**Values of maximum shift of a host atom and defect formation energy in hydrogen interstitials**

This entry gives the calculated maximum shift of a host atom and defect formation energy for 11 hydrogen interstitials, obtained with r2SCAN in VASP.

<table>
<tr><th>crystal</th><th>crystal structure</th><th>defect</th><th>max. shift of a host atom (Å)</th><th>defect formation energy (eV)</th></tr>
<tr><td>Al5Mo</td><td>P6_322</td><td>H interstitial, cell of 37 atoms</td><td>0.08</td><td>0.7</td></tr>
<tr><td>SiGe3</td><td>P-6m2</td><td>H interstitial, cell of 33 atoms</td><td>0.50</td><td>1.7</td></tr>
<tr><td>TaNbP2</td><td>Cm</td><td>H interstitial, cell of 25 atoms</td><td>0.04</td><td>0.0</td></tr>
<tr><td>Si2GeSn</td><td>Pmm2</td><td>H interstitial, cell of 25 atoms</td><td>0.53</td><td>1.2</td></tr>
<tr><td>MgAl2Cu</td><td>Cmcm</td><td>H interstitial, cell of 33 atoms</td><td>0.15</td><td>0.5</td></tr>
<tr><td>NaHF2</td><td>I4/mcm</td><td>H interstitial, cell of 33 atoms</td><td>0.35</td><td>5.3</td></tr>
<tr><td>Ir</td><td>fcc</td><td>H interstitial, cell of 37 atoms</td><td>0.04</td><td>1.1</td></tr>
<tr><td>NbP</td><td>I4_1md</td><td>H interstitial, cell of 37 atoms</td><td>0.04</td><td>-0.3</td></tr>
<tr><td>WMo2C3</td><td>P-6m2</td><td>H interstitial, cell of 25 atoms</td><td>0.05</td><td>0.6</td></tr>
<tr><td>PtO2</td><td>Pnnm</td><td>H interstitial, cell of 25 atoms</td><td>0.10</td><td>-0.1</td></tr>
<tr><td>CdAs2</td><td>I4_122</td><td>H interstitial, cell of 25 atoms</td><td>0.56</td><td>1.2</td></tr>
</table>

As a rule, the maximum shift of a host atom is larger where the defect formation energy is higher, with some exceptions. Compared with the H interstitial in PtO2, the H interstitial in Ir has a higher defect formation energy (1.1 eV against -0.1 eV) and still a maximum shift of a host atom that is smaller (0.04 Å against 0.10 Å).